## Table of maximum gap near the Fermi level, distance to the site's neighbours and change in volume per atom for point defects in crystals that contain sulfur

The maximum gap near the Fermi level, distance to the site's neighbours and change in volume per atom in this table rest on calculations with PBEsol in VASP and cover 18 point defects in crystals that contain sulfur.

| crystal | crystal structure | defect | max. gap near the Fermi level (eV) | mean distance to neighbours (Å) | change in volume (%) |
|---|---|---|---|---|---|
| Sr4Se3S | R-3m | Cl-doped, cell of 32 atoms | 2.01 | 3.12 | -0.34 |
| K2MnS2 | Ibam | 25% Br | 0.31 | 2.89 | 3.10 |
| Li3NbS4 | P-43m | As-doped, cell of 32 atoms | 1.90 | 2.68 | 0.85 |
| CdZnS2 | Cmc2_1 | 12.5% Sb, −2% biaxial strain in the (10-10) plane | 1.27 | 2.65 | -0.29 |
| Zn3SeS2 | R3m | 25% Cl | 0.38 | 2.61 | 5.42 |
| ZnCd3Se2S2 | Pmm2 | 25% As | 0.37 | 2.57 | 1.21 |
| CaHgSO | P6_3mc | 12.5% F, +1.6% biaxial strain in the (0001) plane | 0.69 | 2.56 | 1.30 |
| LiTaS2 | P6_3/mmc | Mg-doped, cell of 32 atoms | 0.45 | 2.54 | 0.75 |
| Cd5Se2S3 | I-4m2 | 10% Ag | 0.56 | 2.53 | -1.20 |
| AlAgS2 | I-42d | O-doped, cell of 32 atoms | 1.77 | 2.51 | -0.98 |
| Cd5SeS4 | Cm | Mn-doped, cell of 30 atoms | 0.49 | 2.43 | -1.19 |
| AgGaS2 | I-42d | 12.5% Zn | 0.82 | 2.38 | 0.38 |
| Cu2ZnSnS4 | I-4 | Al-doped, cell of 32 atoms | 0.32 | 2.28 | -1.83 |
| Zn2CdS3 | P3m1 | Cu-doped, cell of 36 atoms | 1.30 | 2.25 | -2.24 |
| Al2CdS4 | I-4 | Si-doped, cell of 35 atoms | 2.56 | 2.18 | 0.51 |
| PtS | P4_2/mmc | N-doped, +1.5% biaxial strain in the (001) plane, cell of 32 atoms | 0.50 | 2.12 | -1.20 |
| Ag3SbS3 | R3c | N-doped, cell of 28 atoms | 0.38 | 2.10 | -3.19 |
| ScTlS2 | P6_3/mmc | N-doped, cell of 32 atoms | 0.83 | 2.07 | -2.27 |

The distance to the site's neighbours ranges from 2.07 Å for N-doped ScTlS2 to 3.12 Å for Cl-doped Sr4Se3S. Crystals with a larger distance to the site's neighbours tend to have a larger change in volume per atom as well, though not in every case. One exception involves Cl-doped Sr4Se3S and CaHgSO with 12.5% F. The distance to the site's neighbours of Cl-doped Sr4Se3S (3.12 Å) exceeds that of CaHgSO with 12.5% F (2.56 Å), while its change in volume per atom (-0.34 %) is smaller than that of CaHgSO with 12.5% F (1.30 %). Zn3SeS2 with 25% Cl and ZnCd3Se2S2 with 25% As have nearly the same distance to the site's neighbours (2.61 Å and 2.57 Å) but clearly different changes in volume per atom (5.42 % and 1.21 %).